# Crystals that contain titanium compared by bulk modulus and volume per atom

This memo covers 11 crystals that contain titanium. Their bulk modulus and volume per atom come from AM05 calculations run in VASP and are given in the table that follows.

\begin{tabular}{lrrr}
\hline
crystal & structure & bulk modulus (GPa) & volume per atom (Å³) \\
\hline
TiSiO4 & F-43m & 116 & 20.64 \\
Sr2TiPbO6 & P4/mmm & 148 & 13.71 \\
TiPdGe & half-Heusler & 149 & 16.93 \\
Ba2TiSnO6 & Fm-3m & 160 & 13.31 \\
BaTiO3 & cubic perovskite & 174 & 12.72 \\
Mg2ZrTiO6 & P4/mmm & 177 & 12.30 \\
TiPN3 & Amm2 & 183 & 12.73 \\
TiRu & CsCl type & 234 & 14.06 \\
TiC & rock salt & 270 & 9.88 \\
Ti4C3N & Pm-3m & 276 & 9.70 \\
TiN & rock salt & 303 & 9.30 \\
\hline
\end{tabular}

In most rows, a higher bulk modulus is paired with a smaller volume per atom. Treat this as a tendency, not a rule. TiRu and BaTiO3 go against this tendency. The bulk modulus of TiRu (234 GPa) is higher than that of BaTiO3 (174 GPa), yet its volume per atom (14.06 Å³) is larger than the volume per atom of BaTiO3 (12.72 Å³).

The calculations cover structures regardless of whether they can be made. Some of these crystals exist only on paper.